Using VASP 6.6.1 at the PBE+U level, the volume per atom and maximum atomic spin moment were computed for 7 crystals that contain oxygen, and the table below reports them. The mean atomic mass listed here is derived from the formula, not computed by the workflow.

\begin{tabular}{lrrrr}
\hline
crystal & structure & mean atomic mass (u) & volume per atom (Å³) & max. spin moment of an atom (μB) \\
\hline
VAl2Co3O8 & R-3m & 29.26 & 10.24 & 2.7 \\
SrVB2O6 & R-3 & 25.62 & 11.53 & 1.0 \\
Na2Ni2B2O7 & Cc & 22.84 & 12.28 & 2.1 \\
Sr2YFe3O8 & P4/mmm & 39.98 & 12.85 & 4.2 \\
Ba2CoWO6 & Fm-3m & 61.34 & 13.82 & 2.8 \\
GdVTlO4 & Pnma & 68.08 & 15.28 & 6.8 \\
Na4VTlO4 & Pmmn & 41.13 & 16.87 & 1.9 \\
\hline
\end{tabular}

For most pairs of crystals in the table, the one whose volume per atom is larger also has the higher mean atomic mass. The comparison between Na2Ni2B2O7 and VAl2Co3O8 departs from this pattern, since Na2Ni2B2O7 has the larger volume per atom, 12.28 Å³ against 10.24 Å³, while its mean atomic mass is lower, 22.84 u against 29.26 u. Looking at the volume per atom column, Na4VTlO4 stands at the top with 16.87 Å³, whereas VAl2Co3O8, at 10.24 Å³, has the smallest volume per atom of the table.